Density of states near the Fermi level and density of states at the Fermi level across crystals with the bcc structure

For 6 crystals with the bcc structure we have calculated the density of states near the Fermi level and density of states at the Fermi level with PBE, using FLEUR MaX-R8.1, and the results are collected in the following table. Before these calculations were made, the crystal structures had been relaxed with a different method, PBEsol.

| crystal | DOS within 0.2 eV of the Fermi level (states/eV per atom) | DOS at the Fermi level (states/eV per atom) |
|---|---|---|
| Ru | 1.881 | 2.0 |
| Ag | 0.279 | 0.3 |
| W | 0.448 | 0.4 |
| Mn | 1.976 | 2.1 |
| Ni | 1.585 | 1.5 |
| Fe | 0.938 | 0.9 |

In the table, Mn has the highest density of states at the Fermi level and Ag the lowest, with values of 2.1 states/eV per atom and 0.3 states/eV per atom respectively. If we sort the crystals by density of states near the Fermi level, they stand in exactly the same order as when sorted by density of states at the Fermi level, without a single exception.